For 14 crystals of three elements, the table gives the elastic constant C11, longitudinal speed of sound and elastic constant C13 as calculated with PET-OMAD-S in UPET 0.3.1.

| crystal | C11 (GPa) | longitudinal speed of sound (km/s) | C13 (GPa) |
|---|---|---|---|
| K2Na3Cl5 (I4/mmm) | 35.1 | 4.2 | 7.9 |
| Cu5PdSn6 (P-3m1) | 121.8 | 4.0 | 63.0 |
| Ga2In3P5 (I-4m2) | 123.6 | 5.0 | 54.2 |
| Mg7Te6Se (R-3m) | 87.7 | 4.3 | 32.2 |
| BNO4 (I-4) | 264.3 | 9.3 | 90.3 |
| Al2PN (R-3m) | 206.4 | 8.1 | 89.3 |
| Ge2TeS (R-3m) | 112.8 | 4.5 | 38.2 |
| Lu2MgC2 (P-3m1) | 167.9 | 4.2 | 90.0 |
| AlIn3P4 (P3m1) | 113.7 | 5.1 | 39.7 |
| MoGeO4 (I-4m2) | 233.5 | 6.3 | 121.3 |
| Hg5Se4S (I-4m2) | 75.7 | 2.9 | 46.6 |
| Ti2Al3C4 (P6_3/mmc) | 398.0 | 10.0 | 85.7 |
| Ta2Nb3P5 (R-3m) | 247.0 | 5.7 | 143.2 |
| NaPt4Sb2 (R-3m) | 189.6 | 2.6 | 33.0 |

In most cases, a crystal whose elastic constant C11 is higher also has a higher longitudinal speed of sound. NaPt4Sb2 and Mg7Te6Se run against this tendency. NaPt4Sb2 has the higher elastic constant C11, 189.6 GPa against 87.7 GPa, but its longitudinal speed of sound, 2.6 km/s, is lower than the 4.3 km/s of Mg7Te6Se.

Another counterexample: the elastic constant C11 is higher for Lu2MgC2 (167.9 GPa) than for AlIn3P4 (113.7 GPa), whereas the longitudinal speed of sound is lower for Lu2MgC2 (4.2 km/s) than for AlIn3P4 (5.1 km/s). Averaged over the 3 crystals that contain aluminium, the longitudinal speed of sound is 7.7 km/s. Averaged over the others, it is 4.8 km/s. The highest longitudinal speed of sound belongs to Ti2Al3C4 (10.0 km/s), the lowest longitudinal speed of sound to NaPt4Sb2 (2.6 km/s).